# Data memo: Debye temperature and bulk modulus of crystals that contain sulfur

For each of 15 crystals that contain sulfur, the Debye temperature and bulk modulus were calculated with MACE-MPA-0 using MACE and are given in the table below.

| crystal | structure | elastic Debye temperature (K) | bulk modulus (GPa) |
|---|---|---|---|
| Zr3Si4SnS2O14 | Pm | 476 | 109.83 |
| ZrSi4Sn3S2O14 | Pm | 406 | 83.32 |
| Ga2CS | R3m | 387 | 74.72 |
| ZrHgS3 | R-3c | 249 | 73.40 |
| CuSiAsS | R3m | 328 | 66.91 |
| La8Se7SO4 | P1 | 251 | 65.45 |
| Mg2PbS3 | P-3m1 | 335 | 64.52 |
| MgZn4SeS4 | R3m | 322 | 63.62 |
| LaLuS3 | C2/m | 192 | 62.18 |
| ZnCdHgS3 | P3m1 | 212 | 53.83 |
| HfTiSn2S8 | C2/m | 276 | 45.95 |
| Cd6TeSe2S3 | P3m1 | 178 | 42.58 |
| Li2ZnSnS4 | I-42m | 303 | 40.50 |
| Pb2SeS | P3m1 | 154 | 30.21 |
| GeS2 | I-42d | 249 | 22.43 |

Crystals with a higher bulk modulus mostly have a higher Debye temperature as well. One exception is ZrHgS3 against MgZn4SeS4: ZrHgS3 has the higher bulk modulus (73.40 GPa against 63.62 GPa), yet its Debye temperature is lower (249 K against 322 K). With a bulk modulus of 74.72 GPa for Ga2CS and 73.40 GPa for ZrHgS3, the two are almost equal in bulk modulus. Their Debye temperature, at 387 K and 249 K, is not. The bulk modulus ranges from 22.43 GPa for GeS2 to 109.83 GPa for Zr3Si4SnS2O14. The 3 crystals that contain zirconium have a mean bulk modulus of 88.85 GPa. The others average 52.74 GPa.